### Mean nearest-neighbour distance, maximum atomic spin moment and formation energy of crystals of three elements

The table below lists the mean nearest-neighbour distance, maximum atomic spin moment and formation energy of 13 crystals of three elements, calculated with PBE in VASP 6.6.1. Unlike the other columns, the mean atomic mass is taken from the formula rather than from the calculations.

```
crystal             mean atomic mass (u)  mean nearest-neighbour distance (Å)  max. spin moment of an atom (μB)  formation energy (eV/atom)
TaFeO4 (I-4m2)                      50.1                               1.9870                               3.8                       −2.18
CaMnTe2 (C2/m)                      87.6                               2.9958                               4.3                       −0.82
MgCo6P4 (P-6m2)                     45.6                               2.2766                               0.0                       −0.65
CeIn2As2 (P-3m1)                   103.9                               2.8713                               1.0                       −0.38
Fe5CoB6 (Amm2)                      33.6                               1.9685                               1.5                       −0.37
TiNbCo6 (P4/mmm)                    61.8                               2.5428                               1.1                       −0.22
FeCo2Pt3 (Pmmm)                    126.5                               2.6656                               3.0                       −0.14
TaMnFe4 (P-6m2)                     76.5                               2.4877                               3.3                       −0.09
Fe9CoPt2 (P4/mmm)                   79.3                               2.5175                               2.8                       −0.06
Fe2Ni3Pt2 (I4/mmm)                  96.8                               2.5624                               2.8                       −0.06
MnAgP (P-62m)                       64.6                               2.5478                               3.9                        0.16
CoCu3Ag (Imm2)                      71.5                               2.5391                               1.6                        0.21
Co3CuAg2 (P3m1)                     76.0                               2.5566                               1.7                        0.26
```

On the whole, mean nearest-neighbour distance increases along with mean atomic mass: where the mean atomic mass is higher, the mean nearest-neighbour distance is usually larger too. An exception is found for TaMnFe4 and TiNbCo6: TaMnFe4 has the higher mean atomic mass of the two (76.5 u against 61.8 u), yet its mean nearest-neighbour distance is smaller (2.4877 Å against 2.5428 Å). Of all entries, CaMnTe2 has the largest mean nearest-neighbour distance, at 2.9958 Å, while Fe5CoB6 has the smallest mean nearest-neighbour distance, at 1.9685 Å.